# Films with (010) faces that contain tin: density of states near the Fermi level and work function

The table below lists the density of states near the Fermi level and work function of 8 films with (010) faces that contain tin. All values were calculated with PBEsol in VASP. The crystal structures had been relaxed with PBE before these calculations.

| crystal | crystal structure | film | DOS within 0.2 eV of the Fermi level (states/eV per atom) | work function (eV) |
|---|---|---|---|---|
| Sn2SeO3(010) | – | 12 Å, Se at the surface | 0.08 | 4.8 |
| Si3Sn3S2O10(010) | – | 10 Å, S at the surface | 0.09 | 5.5 |
| Si3Sn3Se2O10(010) | – | 10 Å, Se at the surface | 0.15 | 5.3 |
| Ga9SnPb2(010) | – | 8 Å, Pb at the surface | 0.26 | 4.1 |
| Cu2AgSn(010) | P2_1/m | 9.0 Å | 0.29 | 4.6 |
| Si3Ge4Sn2C(010) | Imm2 | 7.9 Å | 0.37 | 4.7 |
| Zn2Ga9Sn(010) | – | 8 Å, Zn at the surface | 0.43 | 4.3 |
| AuPdSn8(010) | C222 | 17.6 Å | 0.47 | 4.1 |

Of the crystals in the table, 3 contain oxygen. Their mean work function is 5.2 eV, while the others average 4.4 eV. Crystals with a larger work function mostly have a lower density of states near the Fermi level, though this is a tendency and not a strict rule. Si3Ge4Sn2C(010) and Ga9SnPb2(010) go against this trend. Si3Ge4Sn2C(010) has the larger work function of the two (4.7 eV against 4.1 eV), yet its density of states near the Fermi level (0.37 states/eV per atom) is higher than that of Ga9SnPb2(010) (0.26 states/eV per atom).